### Longitudinal speed of sound, density and Young's modulus, computed for crystals that contain strontium

Calculations with PBE in VASP 6.6.1 gave the longitudinal speed of sound, density and Young's modulus of 8 crystals that contain strontium shown in the table.

| crystal | structure | longitudinal speed of sound (km/s) | density (g/cm³) | Young's modulus (GPa) |
|---|---|---|---|---|
| BaSrNb2O6 | Fm-3m | 6.83 | 6.12 | 221 |
| Sr4Sb2O | I4/mmm | 4.10 | 4.65 | 68 |
| BaSrCl4 | P4/mmm | 3.82 | 3.25 | 32 |
| BaSrCl4 | Pmmn | 3.82 | 3.25 | 32 |
| SrCa3 | Cu3Au type | 3.67 | 1.91 | 20 |
| Sr3Ca5 | I4/mmm | 3.43 | 2.06 | 18 |
| SrCaCd2 | Heusler | 3.22 | 4.71 | 40 |
| SrCd | CsCl type | 2.97 | 4.92 | 36 |

Crystals with a higher Young's modulus tend to have a higher density. Sr4Sb2O and SrCd do not follow this tendency. The Young's modulus of Sr4Sb2O is higher (68 GPa vs. 36 GPa), yet its density is lower than that of SrCd (4.65 g/cm³ vs. 4.92 g/cm³).